## Computed surface energy and mean nearest-neighbour distance across films that contain platinum

We report the surface energy and mean nearest-neighbour distance of 9 films that contain platinum, calculated at the PET-OMat-S level with UPET 0.3.1.

```
crystal	crystal structure	film	surface energy (J/m²)	mean nearest-neighbour distance (Å)
CoNiPt2(110)	Pmmm	6.5 Å	1.73	2.601
NiPt(11-20)	WC type	8.0 Å	2.22	2.572
PtSnSe4(110)	Imma	10.9 Å	0.41	2.526
Al2CoPt(110)	P4/mmm	8.5 Å	1.33	2.489
Al3NiPt(11-20)	P3m1	8.2 Å	1.44	2.471
PtTeSe(11-20)	P3m1	3.9 Å	0.47	2.468
PdPtSiGe(100)	Pmn2_1	3.6 Å	0.87	2.437
NiPtSi2(010)	Pmn2_1	10.8 Å	1.59	2.342
CoPtSi2(010)	Pmc2_1	5.9 Å	1.94	2.271
```

The surface energy does not follow the mean nearest-neighbour distance in any obvious way here. In this set, the mean nearest-neighbour distance spans 2.271 Å (CoPtSi2(010)) to 2.601 Å (CoNiPt2(110)).